## Point defects in crystals that contain thallium and their calculated maximum shift of a host atom, defect formation energy and outward shift of the neighbours

I ran SevenNet-l3i5 calculations in SevenNet 0.13.0 for 6 point defects in crystals that contain thallium, and the table gives the resulting maximum shift of a host atom, defect formation energy and outward shift of the neighbours.

```
crystal      crystal structure                                                                   defect  max. shift of a host atom (Å)  defect formation energy (eV)  mean outward shift of neighbours (Å)
Cs2Tl2Cl3F3                R3m                                             Cl vacancy, cell of 29 atoms                            0.9                           1.1                                -0.002
Sr2TlAsI2                P-6m2  As vacancy, +0.75% biaxial strain in the (0001) plane, cell of 23 atoms                            0.7                           1.4                                 0.279
TlCl                 rock salt                                             Cl vacancy, cell of 31 atoms                            0.1                           2.2                                 0.119
TlBiF4                    P2_1                                      Tl-on-Bi antisite, cell of 24 atoms                            0.2                           2.3                                -0.061
ZnGaTlO4                   R3m                               O vacancy (next to 1 Ga), cell of 27 atoms                            0.4                           2.5                                 0.276
Ti3TlN                   Pm-3m                                              N vacancy, cell of 34 atoms                            0.0                           3.5                                 0.001
```

As a rule, though not without exceptions, a larger maximum shift of a host atom goes together with a lower defect formation energy in this table. This does not hold for the O vacancy in ZnGaTlO4 and the Cl vacancy in TlCl. Although the maximum shift of a host atom of the O vacancy in ZnGaTlO4 is larger (0.4 Å compared with 0.1 Å), its defect formation energy is higher (2.5 eV compared with 2.2 eV). At the upper end of the defect formation energy values is the N vacancy in Ti3TlN with 3.5 eV. At the lower end is the Cl vacancy in Cs2Tl2Cl3F3 with 1.1 eV. The defects are neutral, and their energies refer to atoms exchanged with the pure elements.